Below are the effective electron mass, band gap and elastic constant C11 of 6 crystals that contain lithium. All values were calculated with PBE+D4 using CP2K.

```
crystal	structure	electron mass (mₑ)	band gap (eV)	C11 (GPa)
Li2Te	antifluorite	0.35	2.420	49
Li2CdSiSe4	I-4	0.26	2.402	51
Li2Se	antifluorite	0.37	2.937	71
Li4SeS	R-3m	0.43	3.314	79
Li2S	antifluorite	0.40	3.367	89
Li2O	antifluorite	0.52	5.031	208
```

Where the band gap is larger, the elastic constant C11 is usually higher too. Li2Te and Li2CdSiSe4 go against this. The band gap of Li2Te is larger (2.420 eV versus 2.402 eV), but its elastic constant C11, 49 GPa, is lower than the 51 GPa of Li2CdSiSe4. Li2O comes out on top for elastic constant C11 with 208 GPa, while Li2Te sits at the bottom with 49 GPa. The series Li2O 208 GPa, Li2S 89 GPa, Li2Se 71 GPa, Li2Te 49 GPa changes one element down a group, and the elastic constant C11 goes down every time.

The PBE+D4 band gaps should be read as on the small side, since they are usually below measured ones.